This table brings together 11 crystals that contain cobalt and reports their net spin moment per atom, mean nearest-neighbour distance and density, which we compute with PBEsol in SIESTA 5.4.2.

| crystal | structure | net moment per atom (μB) | mean nearest-neighbour distance (Å) | density (g/cm³) |
|---|---|---|---|---|
| Zn5CoO6 | P3m1 | 0.252 | 1.9630 | 5.696 |
| ZrCoF6 | Fm-3m | 0.375 | 2.0033 | 3.400 |
| CaCoO2 | P4/mmm | 0.475 | 2.0274 | 4.845 |
| CoO | R-3m | 0.000 | 2.0765 | 7.078 |
| Cs2CoO2 | I4/mmm | 0.600 | 2.2434 | 4.697 |
| BaCoSeO | Cmcm | 0.736 | 2.2742 | 6.119 |
| MnCoS2 | P-3m1 | 0.568 | 2.3063 | 5.867 |
| CoCu4Pt | R-3m | 0.283 | 2.3500 | 9.825 |
| MnCoNi2 | P3m1 | 0.459 | 2.4028 | 9.316 |
| LaCo5 | P6/mmm | 1.127 | 2.4949 | 8.684 |
| CoCu2SnTe4 | C2 | 0.000 | 2.5409 | 6.266 |

Of all entries, CoCu4Pt shows the highest density (9.825 g/cm³), while ZrCoF6 shows the lowest (3.400 g/cm³). As a rule, the crystals with the higher density also show the larger mean nearest-neighbour distance. One exception involves CoO and MnCoS2. Although CoO has the higher density, with 7.078 g/cm³ against 5.867 g/cm³, its mean nearest-neighbour distance of 2.0765 Å is smaller than that of MnCoS2, 2.3063 Å.